In this section we look at 11 crystals that contain germanium, whose minimum direct gap and volume per atom were calculated with PBE+D3(BJ) in the unnamed code and are given in the table below.

| crystal | structure | minimum direct gap (eV) | volume per atom (Å³) |
|---|---|---|---|
| SiGe3C4 | P3m1 | 1.50 | 16.02 |
| GeSnSe3S | Cm | 0.45 | 23.08 |
| HfTi2GeO8 | Pmm2 | 2.32 | 11.31 |
| Si3GeO8 | C2/m | 3.78 | 8.30 |
| GeSn2Se3S3 | P3m1 | 0.64 | 22.93 |
| GeAsSe | Pnna | 1.34 | 25.00 |
| Hf3GeO8 | C2/m | 2.38 | 11.89 |
| SiGeP2 | P3m1 | 1.14 | 22.76 |
| SiGeN2 | P3m1 | 1.46 | 13.18 |
| SiGeP2 | Cm | 0.37 | 19.46 |
| GeP | C2/m | 0.37 | 19.71 |

On the whole, crystals with a larger volume per atom tend to have a smaller minimum direct gap, although the trend is not without exceptions. Looking closely, GeAsSe and SiGeP2 (Cm) do not fit the pattern. The volume per atom is 25.00 Å³ for GeAsSe and 19.46 Å³ for SiGeP2 (Cm), while the minimum direct gap is 1.34 eV for GeAsSe and 0.37 eV for SiGeP2 (Cm), so the minimum direct gap of GeAsSe is larger. Among the crystals, 3 contain oxygen. Their volume per atom averages 10.50 Å³, and that of the others averages 20.27 Å³. Of the crystals in the table, GeAsSe has the largest volume per atom, 25.00 Å³, and Si3GeO8 the smallest, 8.30 Å³.